In the following table, 10 crystals of three elements are compared by their Fermi velocity, maximum atomic spin moment and degree of spin polarisation near the Fermi level. These values come from calculations with PBEsol in GPAW. A separate method, PBE, was used to relax the crystal structures before these calculations were made.

| crystal | structure | mean Fermi velocity (×10⁵ m/s) | max. spin moment of an atom (μB) | degree of spin polarisation (%) |
|---|---|---|---|---|
| MnCoSb | half-Heusler | 3.285 | 3.10 | 91.04 |
| Fe2PdIr | P4/mmm | 3.030 | 2.66 | 5.24 |
| MnGaNi2 | Heusler | 4.182 | 3.26 | 31.88 |
| CoRhRu2 | P-6m2 | 4.011 | 1.13 | 4.38 |
| CoPd2Pt | Cm | 2.899 | 2.08 | 53.65 |
| TiFe2Pd | P4mm | 2.477 | 2.79 | 58.85 |
| AlCoRu | I4mm | 2.860 | 1.42 | 12.52 |
| Co2NiRh | P3m1 | 2.815 | 1.78 | 40.40 |
| Ti2AlCo | P4/mmm | 1.796 | 0.26 | 6.74 |
| MnPtAs | half-Heusler | 6.199 | 3.71 | 77.19 |

Among these crystals, the maximum atomic spin moment is largest for MnPtAs (3.71 μB) and smallest for Ti2AlCo (0.26 μB). When the crystals are compared, those with a larger maximum atomic spin moment usually also show a higher degree of spin polarisation near the Fermi level, though there may be exceptions. Fe2PdIr and AlCoRu go against this tendency. Fe2PdIr has the larger maximum atomic spin moment of the two (2.66 μB against 1.42 μB), but its degree of spin polarisation near the Fermi level (5.24 %) is lower than that of AlCoRu (12.52 %).